The table below holds 9 crystals of space group P6_3/mmc. Its columns give the bulk moduli. The values come from calculations with PBEsol in the unnamed plane-wave code. The mean atomic mass is not a calculated result. It follows directly from the formula.

```
crystal,bulk modulus (GPa),mean atomic mass (u)
Li2O2,76,11
Ti4AlN3,211,33
Zr2AlN,151,56
V2InC,171,57
MoRu3,328,100
TaRu3,302,121
Hf2SnC,149,122
MoIr3,372,168
Re,392,186
```

The bulk modulus and the mean atomic mass tend to go together. A higher bulk modulus mostly comes with a higher mean atomic mass. Ti4AlN3 and Hf2SnC do not fit the tendency. Ti4AlN3 has a higher bulk modulus (211 GPa, against 149 GPa for Hf2SnC). Its mean atomic mass is lower all the same (33 u, against 122 u). The range of the bulk modulus runs from 76 GPa for Li2O2 to 392 GPa for Re.